We report the volume per atom and lattice parameter b of 7 crystals of space group P2_1. Every value results from a calculation with optB88-vdW in SIESTA.

```
crystal,volume per atom (Å³),b (Å)
NiPdPt2Ge4,16.4,6.172
Pt4Si3Ge,16.2,6.061
H5C7,9.1,5.803
Ni4Si3Ge,12.8,5.713
Pd4Si3Ge,15.8,6.335
Pd2Bi2TeSe,25.3,6.725
Co4Si3Ge,12.3,5.995
```

A larger volume per atom mostly goes with a larger lattice parameter b in this set. Compared with Pd4Si3Ge, NiPdPt2Ge4 has a larger volume per atom (16.4 Å³ against 15.8 Å³), yet a smaller lattice parameter b (6.172 Å against 6.335 Å), contrary to the trend. The largest volume per atom belongs to Pd2Bi2TeSe (25.3 Å³) and the smallest volume per atom to H5C7 (9.1 Å³).